## Titanium vacancies and their calculated density of states near the Fermi level and maximum shift of a host atom

For this numerical experiment the density of states near the Fermi level and maximum shift of a host atom of 7 titanium vacancies were calculated with r2SCAN, using the unnamed code, and the results are collected in the following table.

| crystal | crystal structure | defect | DOS within 0.4 eV of the Fermi level (states/eV per atom) | max. shift of a host atom (Å) |
|---|---|---|---|---|
| TiB2 | P6/mmm | Ti vacancy, cell of 23 atoms | 0.2 | 0.013 |
| TiNbC2 | P4/mmm | Ti vacancy, cell of 31 atoms | 0.3 | 0.094 |
| ZrHfTi4N6 | C2/m | Ti vacancy (site 1 of 2), cell of 23 atoms | 0.3 | 0.103 |
| HfTi4N4 | I4/m | Ti vacancy, cell of 35 atoms | 0.4 | 0.110 |
| ZrTi3Si4 | Pm | Ti vacancy (site 3 of 3), cell of 31 atoms | 0.4 | 0.083 |
| TiSi | Pnma | Ti vacancy, cell of 31 atoms | 0.5 | 0.115 |
| Ti3NbSi4 | Pmmm | Ti vacancy (next to 8 Si and 4 Ti), cell of 31 atoms | 0.6 | 0.106 |

On the whole, the maximum shift of a host atom is larger where the density of states near the Fermi level is higher, even if not every pair of crystals follows this pattern. One pair that departs from this trend is the Ti vacancy in ZrTi3Si4 and the Ti vacancy in ZrHfTi4N6. Although the density of states near the Fermi level of the Ti vacancy in ZrTi3Si4 is higher (0.4 states/eV per atom compared with 0.3 states/eV per atom), its maximum shift of a host atom of 0.083 Å is smaller than the 0.103 Å found for the Ti vacancy in ZrHfTi4N6.